## Calculated maximum gap near the Fermi level and defect formation energy of point defects in crystals that contain tellurium

This data set lists the maximum gap near the Fermi level and defect formation energy of 12 point defects in crystals that contain tellurium. All values were calculated with r2SCAN+D3(BJ) in VASP.

| crystal | crystal structure | defect | max. gap near the Fermi level (eV) | defect formation energy (eV) |
|---|---|---|---|---|
| Ga2TeSe | P6_3mc | Te vacancy, cell of 31 atoms | 0.235 | 2.6 |
| Mo4Te2Se3S3 | Pm | Te vacancy (site 1 of 2), cell of 23 atoms | 0.290 | 2.0 |
| TeSe | P2 | Se-on-Te antisite (next to 1 Se and 1 Te), cell of 24 atoms | 0.298 | 0.0 |
| Bi3SbTe4Se2 | R3m | Se vacancy (site 2 of 2), cell of 29 atoms | 0.310 | 1.9 |
| Bi2Sb4Te9 | Cm | Te vacancy (site 6 of 9), cell of 29 atoms | 0.327 | 1.8 |
| BiSb5Te5S4 | Cm | Sb vacancy (site 3 of 5), cell of 29 atoms | 0.389 | 1.9 |
| Ga2In2TeSe3 | R3m | Te-on-Se antisite (site 3 of 3), cell of 32 atoms | 0.464 | 0.4 |
| Bi3SbTe6 | Pm | Sb-on-Te antisite (site 3 of 6), cell of 30 atoms | 0.512 | 0.9 |
| W2TeSe2S | P3m1 | Te vacancy, cell of 23 atoms | 0.658 | 1.9 |
| Bi2TeSe2 | R-3m | Bi-on-Se antisite, cell of 35 atoms | 0.680 | 1.3 |
| In2TeSe | Pmn2_1 | Se-on-Te antisite (site 1 of 2), cell of 32 atoms | 0.681 | -0.4 |
| AlGa2Te3 | C2/m | Xe interstitial, cell of 37 atoms | 0.781 | 3.7 |

Of the crystals listed, the Te vacancy in Ga2TeSe has the smallest maximum gap near the Fermi level (0.235 eV) and the Xe interstitial in AlGa2Te3 the largest (0.781 eV). Across these entries, defect formation energy does not follow maximum gap near the Fermi level in any obvious way.